Mean nearest-neighbour distance, density and minimum direct gap for crystals of four elements

We calculated the mean nearest-neighbour distance, density and minimum direct gap of 14 crystals of four elements with r2SCAN, using the unnamed plane-wave code, and the results are listed below. Unlike the other columns, the mean atomic mass is taken from the formula and not from the calculations.

```
crystal     structure  mean nearest-neighbour distance (Å)  mean atomic mass (u)  density (g/cm³)  minimum direct gap (eV)
K2ZnCdSb2       P-6m2                               3.0550                 83.25              4.2                    0.230
GeSnSeS           R3m                               2.6703                 75.59              5.1                    0.447
InAu2BS4          I-4                               2.1545                 80.98              6.8                    0.635
GaInAg2Te4        I-4                               2.7037                113.84              5.8                    0.659
Zn3TeSeS         P3m1                               2.4412                 72.46              5.1                    0.782
SrZrAg2S4        Cmm2                               2.5884                 65.35              4.9                    1.065
Ti2Pt2SiGe        R3m                               2.5357                 97.77              9.5                    1.439
SiGeSnN4           Cm                               1.9002                 39.35              6.3                    1.613
Ba2ScTaO6      P4/mmm                               2.1696                 59.66              7.1                    1.663
Y2Sc3InN6        C2/m                               2.2733                 42.63              5.6                    1.768
Na2GaCoO4        C2/m                               2.0461                 29.83              5.1                    2.034
HfSiGe2O8        Pmmm                               1.8690                 39.99              6.7                    2.221
LiInSnO4       Pmc2_1                               1.9988                 43.50              6.0                    2.720
Cs2InAgF6       Fm-3m                               2.3456                 60.25              5.4                    2.758
```

Crystals with a higher mean atomic mass tend to have a smaller minimum direct gap, though not in every case. An example that breaks the pattern: Cs2InAgF6 (mean atomic mass 60.25 u, minimum direct gap 2.758 eV) and SiGeSnN4 (mean atomic mass 39.35 u, minimum direct gap 1.613 eV). Although the mean atomic mass of Cs2InAgF6 is higher, its minimum direct gap is larger.